For each of 14 crystals that contain arsenic, the table gives Young's modulus, elastic constant C12 and elastic constant C11. These are MACE-MPA-0 results obtained with MACE. Calculations of this kind do not determine which crystals can be made. Some of those listed exist only on paper.

```
crystal             Young's modulus (GPa)  C12 (GPa)  C11 (GPa)
Mg3AsP (P-3m1)                      39.61       60.0         93
In2BAsP2 (I-4m2)                    45.79       36.1         95
GaIn2Sb2As (P3m1)                   54.01       32.1         80
ZnSnAsP (P3m1)                      57.11       49.9        103
GaIn6As7 (R3)                       57.32       38.6         89
Mg4As2Se (P4/mmm)                   62.37       25.7         92
Al2GaIn2As5 (R3m)                   67.63       43.9        104
Li2PbAsN (P4/mmm)                   70.63       58.4        111
Al3Ga2Sb2As3 (R3m)                  71.65       40.0        102
AlGa2SbAs2 (I-4m2)                  74.95       21.2        102
SrZn2AsP (P3m1)                     81.57       35.0        110
GaAlAs2 (P-4m2)                     88.73       32.2        130
CrCoAsP (P3m1)                     141.91       77.6        143
B5Sb2AsP2 (R3m)                    153.21       92.2        213
```

Crystals with a higher elastic constant C11 mostly have a higher Young's modulus as well. Compare In2BAsP2 and GaIn6As7: elastic constant C11 95 GPa against 89 GPa, Young's modulus 45.79 GPa against 57.32 GPa. Here the higher elastic constant C11 comes with a Young's modulus that is lower. The Young's modulus of B5Sb2AsP2, 153.21 GPa, is the highest in the table. That of Mg3AsP, 39.61 GPa, is the lowest.